Computed density of states near the Fermi level and degree of spin polarisation near the Fermi level of crystals that contain aluminium

The density of states near the Fermi level and degree of spin polarisation near the Fermi level of 13 crystals that contain aluminium were determined by PW91 calculations in GPAW and are presented below. Prior to these calculations, all structures had been relaxed using PBEsol.

| crystal | DOS within 0.2 eV of the Fermi level (states/eV per atom) | degree of spin polarisation (%) |
|---|---|---|
| TiAl2BiO6 (R32) | 0.31 | 100 |
| AlCoCu2 (P4mm) | 0.49 | 13 |
| Al4CoCu3 (P3m1) | 0.53 | 22 |
| YMnAl (P4/nmm) | 0.87 | 40 |
| AlCoRh (P3m1) | 0.86 | 35 |
| Mn2AlB2 (Cmmm) | 0.59 | 10 |
| AlFe (CsCl type) | 1.07 | 73 |
| Al2CoCu (P4/mmm) | 0.42 | 4 |
| VAlSe2O2 (Cmmm) | 0.60 | 67 |
| AlCoAg2 (P3m1) | 0.62 | 36 |
| AlRuBi2O6 (Fm-3m) | 0.43 | 23 |
| Al5CoW2 (P4/mmm) | 0.41 | 54 |
| Al3CoCu2 (P4/mmm) | 0.31 | 17 |

- The highest degree of spin polarisation near the Fermi level in the table, 100 %, belongs to TiAl2BiO6, and the lowest, 4 %, to Al2CoCu.
- Within this table, no clear relation between the density of states near the Fermi level and the degree of spin polarisation near the Fermi level is apparent.
- Crystals that contain copper, 4 in number, show a mean degree of spin polarisation near the Fermi level of 14 %, whereas the others show a mean of 49 %.